Crystals that contain titanium: band gap, effective hole mass and density

For 7 crystals that contain titanium, band gap, effective hole mass and density were calculated with r2SCAN, using VASP. Mean atomic mass is fixed by the formula, so it is not a result of these calculations.

| crystal | band gap (eV) | hole mass (mₑ) | mean atomic mass (u) | density (g/cm³) |
|---|---|---|---|---|
| TiSnPb2O6 (Fm-3m) | 3.1 | 0.57 | 68 | 8.796 |
| TiCd2SnO6 (R3) | 2.8 | 1.35 | 49 | 6.468 |
| TiSnPb2O6 (Pmm2) | 2.8 | 0.60 | 68 | 8.571 |
| TiNbSbO6 (P-1) | 2.6 | 1.09 | 40 | 5.376 |
| BaSrTi2O6 (Fm-3m) | 2.2 | 1.17 | 42 | 5.559 |
| Zr3TiO8 (Pmmm) | 2.1 | 0.67 | 37 | 5.883 |
| KScTi2O6 (Fm-3m) | 1.5 | 1.03 | 28 | 4.021 |

Crystals with a higher mean atomic mass mostly have a larger band gap as well. Compare BaSrTi2O6 and TiNbSbO6: the mean atomic mass is higher for BaSrTi2O6 (42 u, against 40 u), but the band gap is smaller (2.2 eV, against 2.6 eV). The band gap is largest for TiSnPb2O6 (Fm-3m), at 3.1 eV, and smallest for KScTi2O6, at 1.5 eV. Split by whether they contain tin, the crystals give mean band gap values of 2.9 eV (3 crystals) and 2.1 eV (the rest).